## Calculated maximum atomic spin moment and density of states near the Fermi level of point defects in crystals that contain nickel

In VASP, with PBE, the maximum atomic spin moment and density of states near the Fermi level were calculated for 11 point defects in crystals that contain nickel, and the table reports the results.

```json
[
  {"crystal": "FeNiPt2", "crystal structure": "P4/mmm", "defect": "12.5% Cu", "max. spin moment of an atom (μB)": 3.2, "DOS within 0.4 eV of the Fermi level (states/eV per atom)": 0.90},
  {"crystal": "Mn2Co3Ni3", "crystal structure": "P-4m2", "defect": "8.33% Cu", "max. spin moment of an atom (μB)": 3.0, "DOS within 0.4 eV of the Fermi level (states/eV per atom)": 1.33},
  {"crystal": "FeNi6Os", "crystal structure": "C2/m", "defect": "Fe-on-Os antisite, cell of 32 atoms", "max. spin moment of an atom (μB)": 3.0, "DOS within 0.4 eV of the Fermi level (states/eV per atom)": 1.23},
  {"crystal": "Fe2CoNi3Pt2", "crystal structure": "C2/m", "defect": "25% Zn", "max. spin moment of an atom (μB)": 2.9, "DOS within 0.4 eV of the Fermi level (states/eV per atom)": 0.93},
  {"crystal": "FeNi3", "crystal structure": "I4/mmm", "defect": "Pt-doped, cell of 32 atoms", "max. spin moment of an atom (μB)": 2.9, "DOS within 0.4 eV of the Fermi level (states/eV per atom)": 1.05},
  {"crystal": "Fe2Ni2CuAu", "crystal structure": "Pm", "defect": "16.7% Zn", "max. spin moment of an atom (μB)": 2.7, "DOS within 0.4 eV of the Fermi level (states/eV per atom)": 0.87},
  {"crystal": "Fe3CoNi2", "crystal structure": "Pmmm", "defect": "Zn-doped, cell of 36 atoms", "max. spin moment of an atom (μB)": 2.6, "DOS within 0.4 eV of the Fermi level (states/eV per atom)": 0.95},
  {"crystal": "FeCo2Ni", "crystal structure": "Cmmm", "defect": "25% Al", "max. spin moment of an atom (μB)": 2.6, "DOS within 0.4 eV of the Fermi level (states/eV per atom)": 1.14},
  {"crystal": "Fe2Ni", "crystal structure": "I4/mmm", "defect": "20% Cu", "max. spin moment of an atom (μB)": 2.5, "DOS within 0.4 eV of the Fermi level (states/eV per atom)": 0.81},
  {"crystal": "HfCoNiSi2", "crystal structure": "I-4m2", "defect": "Ni-on-Co antisite, cell of 25 atoms", "max. spin moment of an atom (μB)": 0.5, "DOS within 0.4 eV of the Fermi level (states/eV per atom)": 0.61},
  {"crystal": "Al4Co3Ni", "crystal structure": "Im-3m", "defect": "Mn-doped, cell of 32 atoms", "max. spin moment of an atom (μB)": 0.3, "DOS within 0.4 eV of the Fermi level (states/eV per atom)": 0.58}
]
```

Taken over the whole table, a larger maximum atomic spin moment is mostly found together with a higher density of states near the Fermi level. With a density of states near the Fermi level of 1.14 states/eV per atom, FeCo2Ni with 25% Al exceeds FeNiPt2 with 12.5% Cu (0.90 states/eV per atom) in this respect, yet the maximum atomic spin moment of FeCo2Ni with 25% Al, 2.6 μB, is smaller than that of FeNiPt2 with 12.5% Cu, 3.2 μB.